Crystals that contain indium: calculated effective electron mass, minimum direct gap and effective hole mass

Below are 9 crystals that contain indium. Their effective electron mass, minimum direct gap and effective hole mass come from mBJ calculations carried out in VASP. All structures were taken after a relaxation with PBEsol. The mean atomic mass needs no calculation beyond the formula itself.

```
crystal     structure  electron mass (mₑ)  minimum direct gap (eV)  hole mass (mₑ)  mean atomic mass (u)
GaInP2          P-4m2                 0.2                     2.01            0.28                 61.62
InBN2           P-4m2                 0.2                     1.66            0.49                 38.41
Y6ScInN8         C2/m                 0.4                     1.57            0.71                 50.33
Al3Ga2InN6         Cm                 0.3                     3.57            0.73                 34.94
AlInS3            R3c                 0.2                     2.87            0.80                 47.60
InHF2          P4/mmm                 0.5                     6.05            0.85                 38.46
ScInO3            R32                 0.5                     5.02            1.63                 41.55
ScInBi2O6         R-3                 0.6                     3.86            2.54                 67.37
Al2InF9        P4/mmm                 0.8                     8.86            3.81                 28.31
```

Of all entries, Al2InF9 has the largest minimum direct gap (8.86 eV) and Y6ScInN8 has the smallest (1.57 eV). Crystals with a larger effective hole mass mostly have a larger minimum direct gap as well.

The tendency does not hold for Y6ScInN8 and GaInP2. Although Y6ScInN8 has the larger effective hole mass, 0.71 mₑ compared with 0.28 mₑ, its minimum direct gap of 1.57 eV is smaller than the 2.01 eV of GaInP2. Another exception is ScInBi2O6 compared with InHF2. Although ScInBi2O6 has the larger effective hole mass, 2.54 mₑ against 0.85 mₑ for InHF2, it has a smaller minimum direct gap: 3.86 eV against 6.05 eV. A mean minimum direct gap of 2.27 eV holds for the 3 crystals that contain nitrogen, against 4.78 eV for the rest.